Here we look at 10 crystals of space group P3m1 that contain carbon. Their elastic constant C13 and maximum zone-centre phonon frequency without LO shift, as listed below, are results of calculations with PBEsol, performed in the unnamed plane-wave code.

| crystal | C13 (GPa) | max. phonon at Γ, no LO shift (cm⁻¹) |
|---|---|---|
| TaSi2C3 | 102 | 785 |
| HfMoSi2C4 | 135 | 749 |
| TaWSi2C4 | 145 | 785 |
| ZrNbCN | 148 | 707 |
| VMoSi2C4 | 157 | 801 |
| Nb4MoCN4 | 159 | 690 |
| TaWCN | 168 | 726 |
| TaRuCN | 177 | 667 |
| Nb2Mo2CN3 | 188 | 698 |
| Ti2NbCN2 | 191 | 664 |

The maximum zone-centre phonon frequency without LO shift ranges from 664 cm⁻¹ for Ti2NbCN2 to 801 cm⁻¹ for VMoSi2C4. The table suggests an inverse connection between maximum zone-centre phonon frequency without LO shift and elastic constant C13. Crystals with a higher maximum zone-centre phonon frequency without LO shift usually show a lower elastic constant C13. Not every crystal fits this picture. For VMoSi2C4 the maximum zone-centre phonon frequency without LO shift is 801 cm⁻¹, which is higher than the 749 cm⁻¹ of HfMoSi2C4, but for HfMoSi2C4 the elastic constant C13 is 135 GPa, and that of VMoSi2C4, 157 GPa, is higher.